Using VASP 6.6.1 and PBEsol, the volume per atom, Poisson's ratio and longitudinal speed of sound were calculated for 9 crystals of space group P-4m2. The results are tabulated below.

```
crystal	volume per atom (Å³)	Poisson's ratio	longitudinal speed of sound (km/s)
In3AuSb2Te2	33.674	0.3340	3.279
Al2Ga2Sb3As	27.454	0.2627	4.520
GeSn2C	21.640	0.2890	4.580
Mg2Ag2SbAs	21.223	0.4018	3.889
Na2MgZnAs2	21.156	0.2510	4.337
Li2Zn2SbP	17.959	0.2209	4.855
Nb2Fe2SbAs	15.982	0.2918	6.107
Zn2SO	15.190	0.3481	5.539
GaIn3N4	14.389	0.3153	5.788
```

The volumes per atom range from 14.389 Å³ for GaIn3N4 to 33.674 Å³ for In3AuSb2Te2. There is a general tendency for the longitudinal speed of sound to decrease as the volume per atom increases, with some departures from it.

Al2Ga2Sb3As and Mg2Ag2SbAs run counter to this tendency. Al2Ga2Sb3As has the larger volume per atom of the two, 27.454 Å³ against 21.223 Å³, but a higher longitudinal speed of sound, 4.520 km/s against 3.889 km/s. Another exception concerns GeSn2C and Na2MgZnAs2. Although the volume per atom of GeSn2C (21.640 Å³) is larger than that of Na2MgZnAs2 (21.156 Å³), the longitudinal speed of sound of GeSn2C (4.580 km/s) is higher than that of Na2MgZnAs2 (4.337 km/s).

Not every crystal considered here is necessarily one that can be made, and calculations of this kind do not settle the question. Some exist only on paper.